The table lists the defect formation energy and maximum shift of a host atom of 18 point defects in crystals that contain silicon, calculated with SevenNet-l3i5 in SevenNet.

```
crystal	crystal structure	defect	defect formation energy (eV)	max. shift of a host atom (Å)
Al2SiO5	Pnma	O vacancy (next to 3 Al), cell of 31 atoms	7.32	0.39
Ge2SiN4	P2_1/m	Ge vacancy (site 2 of 2), cell of 27 atoms	8.98	0.16
HfSi	Pnma	Hf vacancy, cell of 31 atoms	3.47	0.11
Si2GeN4	Imma	Ge vacancy, cell of 27 atoms	7.00	0.16
PdRuSi4	R-3m	Si vacancy (4-fold site), cell of 23 atoms	0.81	0.47
MgSiAs2	I-42d	Si-on-As antisite, cell of 32 atoms	1.49	0.07
CoNi2Si6	Immm	Co-on-Ni antisite, cell of 36 atoms	-0.53	0.03
Si2C3	R3m	Si vacancy (site 1 of 4), cell of 39 atoms	4.62	0.06
Si5SnC6	P3m1	Si vacancy (site 4 of 5), cell of 47 atoms	6.80	0.37
Si4Ge3C	R3m	Ge-on-Si antisite (site 3 of 4), cell of 32 atoms	0.36	0.07
Si	I4_1/amd	Cu interstitial, −0.8% biaxial strain in the (001) plane, cell of 33 atoms	1.21	0.03
SiGe	zinc blende	F interstitial, cell of 33 atoms	-1.23	1.03
ZrTi3Si8	Cm	Zr-on-Ti antisite (site 1 of 2), cell of 24 atoms	0.04	0.08
SiGe5N8	Pm	Ge vacancy (site 1 of 5), cell of 27 atoms	9.05	0.15
SiGe2Sn	R3m	Ge-on-Sn antisite (site 2 of 2), cell of 32 atoms	-0.13	0.17
Co3NiSi8	Cmmm	Co interstitial, cell of 25 atoms	0.15	0.07
HgPt10Si2Pb	Pmmm	Pb-on-Pt antisite (site 3 of 4), cell of 28 atoms	0.81	0.20
Si3GeO8	Cmmm	Si vacancy (site 2 of 2), cell of 23 atoms	14.27	0.14
```

The defect formation energy and the maximum shift of a host atom show no clear relation in this table. Defect energies in this section assume neutral defects and atoms exchanged with the pure elements.